Density and volume per atom of crystals that contain tellurium

We calculate the density and volume per atom of 8 crystals that contain tellurium. We use PBEsol and run the calculations in VASP 6.6.1. The table below shows the results. No calculation gives the mean atomic mass. We take it from the formula.

```
crystal           density (g/cm³)  mean atomic mass (u)  volume per atom (Å³)
Cd4PbTe4Se (R3m)            5.909                 124.6                 35.02
Bi2TeO2 (I4/mmm)            9.646                 115.5                 19.89
LuTeF (R-3m)                7.893                 107.2                 22.55
Ge4Te3Se (R3m)              6.141                  94.0                 25.43
Li3NbTe4 (P-43m)            3.753                  78.0                 34.52
W2TeO9 (Cmmm)               5.948                  53.3                 14.87
Li2GeTeO6 (R3)              4.919                  31.0                 10.47
TeH2O3 (P1)                 4.524                  29.6                 10.87
```

The volume per atom of Cd4PbTe4Se is 35.02 Å³. This is the largest value here. The smallest value belongs to Li2GeTeO6, at 10.47 Å³. Crystals with a higher mean atomic mass mostly have a larger volume per atom as well. An exception is Bi2TeO2 against Li3NbTe4. Its mean atomic mass is higher (115.5 u against 78.0 u), yet its volume per atom is smaller (19.89 Å³ against 34.52 Å³). The 4 crystals that contain oxygen have a mean volume per atom of 14.03 Å³. The others have a mean of 29.38 Å³.